### Films with (100) faces: electron affinity, band gap and surface energy

The table below lists the electron affinity, band gap and surface energy of 8 films with (100) faces, all calculated with r2SCAN+D3(BJ)-ATM in the unnamed code.

```
crystal         crystal structure    film  electron affinity (eV)  band gap (eV)  surface energy (J/m²)
SrAlGaSe4(100)             P4/nbm   3.8 Å                   3.108            2.9                   0.36
Ag3AsS4(100)               Pmn2_1  15.5 Å                   4.582            1.3                   0.44
AlGa2As3(100)                Imm2  10.0 Å                   4.229            1.1                   0.89
GaCuS2(100)                Pmn2_1   7.5 Å                   3.909            1.6                   0.52
Li2MgZrO4(100)              I-4m2   6.3 Å                   1.891            3.4                   1.25
BiVO4(100)               I4_1/amd   3.7 Å                   4.040            3.7                   0.51
SrHfO3(100)                  Pnma   8.7 Å                   1.948            4.1                   1.61
AgSbS(100)                   Pnma  18.5 Å                   4.390            0.4                   0.39
```

The electron affinity spans a range from 1.891 eV for Li2MgZrO4(100) up to 4.582 eV for Ag3AsS4(100). A larger electron affinity mostly goes together with a smaller band gap in this table, although some crystals depart from this. Exceptions exist, and BiVO4(100) and SrAlGaSe4(100) provide one. Although BiVO4(100) has the larger electron affinity of the two, 4.040 eV against 3.108 eV, its band gap of 3.7 eV is larger than that of SrAlGaSe4(100), 2.9 eV.